Here are the band gap and mean nearest-neighbour distance of 13 crystals that contain fluorine, as obtained from optB88-vdW calculations with CP2K. The mean atomic mass is not a calculated result. It follows directly from the chemical formula.

```
crystal       structure  band gap (eV)  mean nearest-neighbour distance (Å)  mean atomic mass (u)
AuF           rock salt          0.000                                2.512                 108.0
Cs2PtI3F3          Fmm2          0.159                                2.537                  99.8
AgBiNF             P3m1          1.016                                2.271                  87.5
AuBiF4             Cmmm          0.336                                2.323                  80.3
LaYCF              R-3m          0.000                                2.533                  64.7
Sr2Ti2Sb2OF2     I4/mmm          0.000                                2.444                  63.2
AuAsF4             Cmmm          0.578                                2.135                  58.0
Rb2TeBrF6         Fm-3m          0.000                                2.445                  49.2
ZnF2             rutile          3.455                                2.043                  34.5
CsLi3F4           Pm-3m          3.529                                2.593                  28.7
TiZnF6              R-3          4.165                                1.909                  28.4
CaF2           fluorite          7.205                                2.375                  26.0
K3LiF4            Pm-3m          5.731                                2.583                  25.0
```

CsLi3F4 has the largest mean nearest-neighbour distance in the table at 2.593 Å, and TiZnF6 the smallest mean nearest-neighbour distance at 1.909 Å. The mean nearest-neighbour distance does not follow the band gap in any clear way across these crystals.